Calculated outward shift of the neighbours and maximum shift of a host atom of point defects in crystals that contain sodium

The calculations covered 7 point defects in crystals that contain sodium. They were done in GPAW 26.7.0 with PBE. The table records the outward shift of the neighbours and maximum shift of a host atom for each.

```
crystal     crystal structure                                                                         defect  mean outward shift of neighbours (Å)  max. shift of a host atom (Å)
NaAgCl2                  P2/m                                     Cl vacancy (site 3 of 4), cell of 23 atoms                                  −0.4                           1.01
NaBiH6                    R-3  Bi-on-Na antisite, −1.5% biaxial strain in the (0001) plane, cell of 32 atoms                                  −0.2                           0.25
Na2LiGaAs2               Cmce                                     As vacancy (site 2 of 2), cell of 23 atoms                                  −0.1                           0.16
KNaTe                    Pnma                                                   Te vacancy, cell of 23 atoms                                   0.0                           0.14
KNaLi2Se2                P4mm                                             K-on-Na antisite, cell of 24 atoms                                   0.0                           0.09
NaYS2                    R-3m                                                    Y vacancy, cell of 27 atoms                                   0.1                           0.12
NaLiS2                   P3m1                                     Li vacancy (site 3 of 4), cell of 47 atoms                                   0.1                           0.16
```

The largest maximum shift of a host atom belonged to the Cl vacancy in NaAgCl2. It came to 1.01 Å. The smallest belonged to the K-on-Na antisite in KNaLi2Se2, at 0.09 Å. We saw a tendency in the table. Where the maximum shift of a host atom was larger, the outward shift of the neighbours was mostly smaller. The tendency failed for the Li vacancy in NaLiS2 and the K-on-Na antisite in KNaLi2Se2. The Li vacancy in NaLiS2 had a larger maximum shift of a host atom (0.16 Å against 0.09 Å). But its outward shift of the neighbours of 0.1 Å was larger than the 0.0 Å of the K-on-Na antisite in KNaLi2Se2.